The table lists ionisation energy and band gap for 11 films that contain sodium, calculated with LDA in CP2K 2026.2. Before these calculations, each structure was relaxed with PBEsol.

| crystal | crystal structure | film | ionisation energy (eV) | band gap (eV) |
|---|---|---|---|---|
| NaSnN(11-20) | P6_3mc | 8.3 Å | 3.606 | 0.59 |
| NaSbTe2(11-20) | R-3m | 8.7 Å | 4.805 | 0.79 |
| NaBiTe2(11-20) | R3m | 7.9 Å | 5.095 | 0.84 |
| NaAgCl2(110) | P4/mmm | 8.3 Å | 5.285 | 1.13 |
| Na3AsS4(001) | I-43m | 17.5 Å | 5.929 | 1.41 |
| Na3VO4(100) | I-42m | 7.5 Å | 5.605 | 1.84 |
| NaBS2(110) | P2_1/c | 8.5 Å | 5.185 | 1.99 |
| NaScSi2O6(001) | C2/c | 10.3 Å | 5.922 | 2.15 |
| NaSc2AgO4(010) | C2/m | 6.4 Å | 5.118 | 2.70 |
| NaN3(100) | C2/m | 14.8 Å | 5.771 | 4.01 |
| NaTlGeF6(110) | F-43m | 8.8 Å | 7.929 | 5.11 |

Crystals with a higher ionisation energy mostly have a larger band gap as well. Compare Na3AsS4(001) with NaSc2AgO4(010). With 5.929 eV, Na3AsS4(001) has the higher ionisation energy (against 5.118 eV), yet its band gap of 1.41 eV is smaller than the 2.70 eV of NaSc2AgO4(010). The band gap is largest for NaTlGeF6(110), at 5.11 eV, and smallest for NaSnN(11-20), at 0.59 eV. NaBiTe2(11-20) and NaSc2AgO4(010) have nearly the same ionisation energy (5.095 eV and 5.118 eV) but clearly different band gaps (0.84 eV and 2.70 eV).